Each row is one of 10 crystals that contain antimony. The bulk modulus, formation energy and longitudinal speed of sound come from calculations with r2SCAN+D3(BJ)-ATM. The program was the unnamed code.

| crystal | structure | bulk modulus (GPa) | formation energy (eV/atom) | longitudinal speed of sound (km/s) |
|---|---|---|---|---|
| Al2In2SbAsP2 | Pmm2 | 69 | -0.3992 | 5.1 |
| In4SbP3 | P-43m | 62 | -0.2839 | 4.5 |
| Al2InSbP2 | P3m1 | 71 | -0.4138 | 5.5 |
| In4SbAsP2 | Pmm2 | 60 | -0.2949 | 4.3 |
| In4SbAs3 | P-43m | 55 | -0.3130 | 4.0 |
| Ba2AlSbO6 | P4/mmm | 160 | -2.7010 | 6.8 |
| In4Bi3Sb | P-43m | 39 | -0.0896 | 3.0 |
| Al3Sb2As | P3m1 | 62 | -0.3142 | 5.1 |
| Ga2SbAs | P3m1 | 62 | -0.2781 | 4.6 |
| In2SbP | P-4m2 | 56 | -0.2341 | 4.2 |

Ba2AlSbO6 has the highest longitudinal speed of sound in the table, at 6.8 km/s. In4Bi3Sb has the lowest longitudinal speed of sound, at 3.0 km/s. Compare the bulk modulus with the longitudinal speed of sound. In most cases the crystal whose bulk modulus is higher also has the higher longitudinal speed of sound. Split the table in two. The 4 crystals that contain aluminium have a mean longitudinal speed of sound of 5.6 km/s. The others have a mean of 4.1 km/s.

Whether each crystal can be made is not shown by these calculations. Some exist only on paper.